This table gives computed density of states near the Fermi level, surface energy, work function and mean nearest-neighbour distance for 16 films with (100) faces that contain molybdenum. The calculations used PBEsol as implemented in the unnamed code.

```
crystal          crystal structure    film  DOS within 0.2 eV of the Fermi level (states/eV per atom)  surface energy (J/m²)  work function (eV)  mean nearest-neighbour distance (Å)
Ti3MoSi2C6(100)                 C2   4.8 Å                                                      0.317                   1.66                 4.3                               1.8636
Ti4MoN5(100)                  C2/m  17.2 Å                                                      0.383                   2.91                 4.1                               2.0291
TaMoO4(100)                   Cmmm  10.4 Å                                                      0.454                   1.07                 4.2                               1.9598
HfTiMo2Si4(100)               C2/m   6.3 Å                                                      0.676                   2.51                 4.0                               2.4294
Ag2Mo3(100)                   C2/m  20.4 Å                                                      0.693                   2.86                 4.1                               2.5542
NbW2Mo3(100)                  C2/m  14.2 Å                                                      0.695                   4.01                 4.2                               2.6687
Nb2Mo3(100)                   C2/m  13.0 Å                                                      0.724                   3.23                 4.1                               2.6232
TiMo6(100)                    C2/m   8.9 Å                                                      0.736                   3.29                 4.1                               2.5510
FeMoSi2(100)                  P2_1  13.9 Å                                                      0.826                   2.99                 3.9                               2.3368
W2MoSi6(100)                  C2/m   3.9 Å                                                      0.870                   2.52                 4.8                               2.4401
VMoC(100)                    I-4m2   6.2 Å                                                      0.902                   2.48                 4.4                               2.0082
Ti2Mo5(100)                   C2/m   9.8 Å                                                      0.931                   2.85                 3.8                               2.6286
WMo8(100)                   I4/mmm   9.4 Å                                                      1.000                   3.54                 4.0                               2.6251
W5Mo2(100)                    Fmmm   7.9 Å                                                      1.003                   4.11                 4.3                               2.5685
Ni4Mo(100)                    I4/m   8.5 Å                                                      1.047                   3.20                 4.9                               2.4258
WMo5(100)                     P2/m   5.4 Å                                                      1.224                   3.47                 4.1                               2.5118
```

Crystals with a higher surface energy tend to have a larger mean nearest-neighbour distance. The trend is not strict. The trend does not hold for WMo5(100) and Ti2Mo5(100). WMo5(100) has a surface energy of 3.47 J/m², which is higher than the 2.85 J/m² of Ti2Mo5(100). Its mean nearest-neighbour distance of 2.5118 Å is still smaller than the 2.6286 Å of Ti2Mo5(100). The trend likewise fails for Ti4MoN5(100) and HfTiMo2Si4(100). With 2.91 J/m² against 2.51 J/m², Ti4MoN5(100) has the higher surface energy. The mean nearest-neighbour distance of Ti4MoN5(100) (2.0291 Å) is still smaller than that of HfTiMo2Si4(100) (2.4294 Å). The 5 crystals that contain tungsten have a mean surface energy of 3.53 J/m². The remaining crystals average 2.64 J/m².